Electron affinity and band gap of sheets that contain magnesium

The table below lists the electron affinity and band gap of 7 sheets that contain magnesium, all calculated with PBEsol in GPAW.

| crystal | electron affinity (eV) | band gap (eV) |
|---|---|---|
| MgH2O2 | 1.127 | 3.353 |
| MgI2 | 2.758 | 3.633 |
| MgZnBr4 | 3.574 | 3.548 |
| MgCdBr4 | 3.709 | 3.427 |
| MgCdI3Cl | 4.044 | 2.115 |
| MgHgBr4 | 4.692 | 2.205 |
| MgGeBr5Cl | 5.389 | 1.743 |

The electron affinity ranges from 1.127 eV for MgH2O2 up to 5.389 eV for MgGeBr5Cl. Broadly speaking, the crystals with a larger electron affinity are those with a smaller band gap, though the link is a tendency rather than a rule. One exception is MgZnBr4 compared with MgH2O2. Its electron affinity of 3.574 eV exceeds the 1.127 eV of MgH2O2, while its band gap of 3.548 eV is larger than the 3.353 eV of MgH2O2.